Using GPAW with PBEsol, band gap, surface energy, electron affinity and mean nearest-neighbour distance were computed for 8 films with (001) faces, and these values make up the table below.

```
crystal     crystal structure    film  band gap (eV)  surface energy (J/m²)  electron affinity (eV)  mean nearest-neighbour distance (Å)
SnO2(001)            P4_2/mnm   8.0 Å          0.613                    2.1                     5.9                               2.0028
PbSe(001)           rock salt  18.3 Å          0.630                    0.2                     3.8                               2.9049
ZnO(001)            rock salt   8.5 Å          0.784                    0.8                     4.4                               2.1180
Ta2O5(001)               C2/c   8.0 Å          2.951                    1.6                     5.4                               1.8459
AlN(001)            rock salt  10.1 Å          3.379                    1.5                     1.5                               2.0174
BaBr2(001)               Pnma   9.9 Å          4.557                    0.2                     2.0                               3.1819
CsCl(001)           rock salt  10.3 Å          4.732                    0.1                     1.1                               3.4211
LiCl(001)           rock salt   7.6 Å          5.811                    0.2                     1.2                               2.4900
```

- Reading down the column, SnO2(001) has the largest electron affinity, 5.9 eV, and CsCl(001) the smallest, 1.1 eV.
- Electron affinity and band gap tend to move in opposite directions here, a larger electron affinity mostly coming with a smaller band gap.
- Against the tendency, Ta2O5(001) combines a larger electron affinity than PbSe(001) (5.4 eV against 3.8 eV) with a band gap that is larger (2.951 eV against 0.630 eV).